# Computed volume per atom, density and net spin moment per atom for crystals that contain silver

Calculation setup: PBE, code GPAW 26.7.0. The table gives volume per atom, density and net spin moment per atom for 7 crystals that contain silver.

| crystal | volume per atom (Å³) | density (g/cm³) | net moment per atom (μB) |
|---|---|---|---|
| Ni3AgC (Pm-3m) | 11.3 | 8.7 | 0.0 |
| Ni3Ag2Au (P-3m1) | 14.3 | 11.4 | 0.1 |
| CoCu2Ag (P6/mmm) | 16.3 | 7.5 | 0.4 |
| CoCuAg2 (P-6m2) | 14.8 | 9.5 | 0.4 |
| AgPtRu4 (P4/mmm) | 18.4 | 10.7 | 0.5 |
| InAgPdRe (F-43m) | 17.3 | 12.4 | 0.6 |
| MnInAgPd (F-43m) | 17.2 | 9.3 | 1.0 |

The net spin moment per atom of MnInAgPd is the largest in the set (1.0 μB), and that of Ni3AgC is the smallest (0.0 μB). Crystals with a larger net spin moment per atom tend to have a larger volume per atom as well, though not without exceptions. MnInAgPd and AgPtRu4 do not fit the tendency. The net spin moment per atom of MnInAgPd is larger (1.0 μB against 0.5 μB), while its volume per atom is smaller (17.2 Å³ against 18.4 Å³).